Density and volume per atom of crystals of two elements

The rows hold 16 crystals of two elements. Their density and volume per atom are calculated values, obtained with PBEsol+D4 in GPAW 26.7.0. Unlike the other values, mean atomic mass is taken directly from the formula.

```
crystal     structure  mean atomic mass (u)  density (g/cm³)  volume per atom (Å³)
NbRu        CsCl type                 96.99            10.53                  15.3
Ti3Al           P-6m2                 42.65             4.33                  16.4
Ti3Ta           Fm-3m                 81.14             8.16                  16.5
AlNi           P4/mmm                 42.84             6.12                  11.6
Li2Se    antifluorite                 30.95             2.98                  17.3
TiSe2       CdI2 type                 68.60             5.73                  19.9
LiH         rock salt                  3.97             0.85                   7.7
WS2          P6_3/mmc                 82.65             8.12                  16.9
MnO         rock salt                 35.47             5.64                  10.4
BAs       zinc blende                 42.87             5.33                  13.4
TiPd        CsCl type                 77.14             8.42                  15.2
TiAu        CsCl type                122.42            12.33                  16.5
TaRu        CsCl type                141.01            15.23                  15.4
ZnSe      zinc blende                 72.18             5.47                  21.9
WMo              Cmmm                139.90            15.17                  15.3
Al2Cu          P4/mmm                 39.17             4.17                  15.6
```

Where the mean atomic mass is higher, the density is mostly higher too. One exception is ZnSe. Its mean atomic mass is higher than that of AlNi, 72.18 u against 42.84 u. Yet its density is lower, 5.47 g/cm³ against 6.12 g/cm³. ZnSe has heavier atoms than AlNi and is still less dense. The larger volume per atom of ZnSe accounts for this: 21.9 Å³ against 11.6 Å³. No crystal in the table exceeds TaRu in density, at 15.23 g/cm³. None falls below LiH, at 0.85 g/cm³.